Table of shear modulus and elastic constant C12 for crystals of two elements

The table below lists the shear modulus and elastic constant C12 of 6 crystals of two elements. All values were calculated with rVV10 in the unnamed code.

| crystal | structure | shear modulus (GPa) | C12 (GPa) |
|---|---|---|---|
| GaSe | P6_3mc | 17.40 | 23.68 |
| ZrS2 | CdI2 type | 24.41 | 27.66 |
| Te2C | Pa-3 | 3.32 | 8.65 |
| SiS2 | CdI2 type | 29.61 | 43.76 |
| AlSe | P6_3mc | 17.14 | 25.15 |
| InSe | P6_3mc | 13.32 | 20.72 |

At the top end, the shear modulus of SiS2 was 29.61 GPa. At the bottom end was Te2C, with a shear modulus of 3.32 GPa. Crystals with a higher shear modulus tended to have a higher elastic constant C12 as well. The trend was broken by GaSe and AlSe: although the shear modulus of GaSe (17.40 GPa) was higher than that of AlSe (17.14 GPa), its elastic constant C12 (23.68 GPa) was lower than that of AlSe (25.15 GPa). Along the series AlSe 17.14 GPa, GaSe 17.40 GPa, InSe 13.32 GPa, in which one element moved down its group, the shear modulus did not follow a single direction.